For 9 zinc-doped crystals that contain phosphorus, the substitution energy, distance to the site's neighbours and change in volume per atom were computed with the unnamed plane-wave code using PBE. The values are collected in the table below.

```
crystal,crystal structure,defect,substitution energy (eV),mean distance to neighbours (Å),change in volume (%)
Li2AuP,P6_3/mmc,"Zn-doped, cell of 32 atoms",1.847,2.75,0.299
Cd2Sn2AsP3,C2,"Zn-doped, cell of 32 atoms",-0.196,2.47,-1.434
Al2In5AsP6,Imm2,"Zn-doped, cell of 28 atoms",1.330,2.43,-0.091
Ga2InAs2P,P3m1,"Zn-doped, cell of 24 atoms",0.056,2.43,-2.902
AlGa3As2P2,Cm,"Zn-doped, cell of 32 atoms",1.159,2.41,-0.204
CoWP,Pnma,"Zn-doped, cell of 24 atoms",2.701,2.40,1.592
Li2MnCoP2,P-4m2,"Zn-doped, cell of 48 atoms",1.324,2.39,0.688
Al2GaP3,Cm,"Zn-doped, cell of 24 atoms",1.467,2.38,-0.284
AlBP2,P3m1,"Zn-doped, cell of 36 atoms",0.635,2.29,-1.021
```

A higher substitution energy generally goes along with a larger change in volume per atom in this table. The tendency is not without exceptions. Thus Zn-doped Al2GaP3 has a higher substitution energy than Zn-doped Li2MnCoP2 (1.467 eV against 1.324 eV), yet its change in volume per atom is smaller: -0.284 % compared with 0.688 %. The 4 crystals that contain arsenic have a mean substitution energy of 0.587 eV, compared with 1.595 eV for the rest. The highest substitution energy in the table, 2.701 eV, belongs to Zn-doped CoWP, whereas Zn-doped Cd2Sn2AsP3 has the lowest, -0.196 eV. All defects considered here are neutral. Their energies are given for atoms exchanged with the pure elements.